For 6 crystals that contain oxygen, the effective hole mass and minimum direct gap given here were obtained from calculations with rSCAN, performed in VASP 6.6.1. Prior to these calculations, the structures were relaxed with PBEsol.

```
crystal	structure	hole mass (mₑ)	minimum direct gap (eV)
HfSnO4	Cmmm	1.7	3.006
SiSn3O8	Immm	1.4	2.078
SiGe3O8	P2/m	1.3	2.795
LuScAl2O6	P-3m1	1.1	5.042
CrIn2O6	P-31m	0.8	0.706
ZrHfSnPb3O9	Pm	0.8	3.358
```

Of all the entries, LuScAl2O6 shows the largest minimum direct gap (5.042 eV), while CrIn2O6 shows the smallest minimum direct gap (0.706 eV). No evident connection between the effective hole mass and the minimum direct gap can be discerned in these data.